### Refractive indices at 589 nm with excitons across crystals that contain gallium

For 10 crystals that contain gallium, we calculated the refractive indices at 589 nm with excitons. The calculations used HSE06+BSE and were carried out in VASP 6.6.1. The atomic positions and cells come from an earlier relaxation with r2SCAN. The mean atomic mass comes from the formula alone, not from the calculations.

```
crystal	structure	mean atomic mass (u)	refractive index at 589 nm, with excitons
ZnGa2O4	spinel	38.4	2.0
Ga2O3	R3m	37.5	2.1
GaInO3	R32	46.5	2.1
LuGaIn2O6	P-6m2	57.0	2.1
VGaO4	Cmcm	30.8	2.1
LaGaO3	R-3c	51.3	2.2
NbGaO4	P2/c	37.8	2.4
GaN	P4_2/mnm	41.9	2.5
GaN	zinc blende	41.9	2.6
GaN	rock salt	41.9	2.8
```

Knowing the mean atomic mass of a crystal here says little about its refractive index at 589 nm with excitons.